Here are 14 crystals of space group C2. For each one we give the mean nearest-neighbour distance, effective electron mass and formation energy, calculated with PBEsol in VASP.

```
crystal        mean nearest-neighbour distance (Å)  electron mass (mₑ)  formation energy (eV/atom)
GeC3O8                                      1.4077               0.871                     -1.1540
SnC3O8                                      1.4261               0.693                     -1.1212
Sc2AlInSi4O14                               1.7086               0.691                     -2.9464
CdSi2PbO7                                   1.7358               0.368                     -2.0243
YSc2Al3N6                                   2.0759               0.341                     -1.5292
ScIn3Bi2N6                                  2.3035               0.295                      0.0298
Mg3Zn3Al4N8                                 1.9436               0.224                     -0.7945
YSc2In3N6                                   2.2711               0.197                     -0.8982
MgGa2Te2Se2                                 2.5118               0.165                     -0.5875
ZnGa4CdSe8                                  2.4196               0.126                     -0.5834
AlGa2In3P6                                  2.4167               0.107                     -0.3126
GaIn3Hg2Se8                                 2.5490               0.078                     -0.4437
Ga3In2N5                                    1.9900               0.076                     -0.3555
SiGe4Sn                                     2.4710               0.068                      0.1346
```

Compare the effective electron mass with the formation energy. On the whole, a larger effective electron mass comes with a lower formation energy. Compare ScIn3Bi2N6 with ZnGa4CdSe8. The effective electron mass is 0.295 mₑ for ScIn3Bi2N6 and 0.126 mₑ for ZnGa4CdSe8. By the tendency, you would expect the opposite of what we find: the formation energy of ScIn3Bi2N6 is higher, 0.0298 eV/atom against -0.5834 eV/atom.

Compare GeC3O8 with Sc2AlInSi4O14 as well. For GeC3O8, the effective electron mass is larger: 0.871 mₑ against 0.691 mₑ. The formation energy of GeC3O8 is higher all the same, with -1.1540 eV/atom against -2.9464 eV/atom. Of all crystals here, SiGe4Sn has the highest formation energy: 0.1346 eV/atom. Sc2AlInSi4O14 has the lowest formation energy: -2.9464 eV/atom. The 4 crystals that contain oxygen have a mean formation energy of -1.8115 eV/atom. For the others the mean is -0.5340 eV/atom. A similar effective electron mass does not mean a similar formation energy. SnC3O8 and Sc2AlInSi4O14 show this: 0.693 mₑ and 0.691 mₑ for the effective electron mass, but -1.1212 eV/atom and -2.9464 eV/atom for the formation energy.

A calculated crystal is not always a real one. Calculations of this kind do not show whether all of these can be made, and some exist only on paper.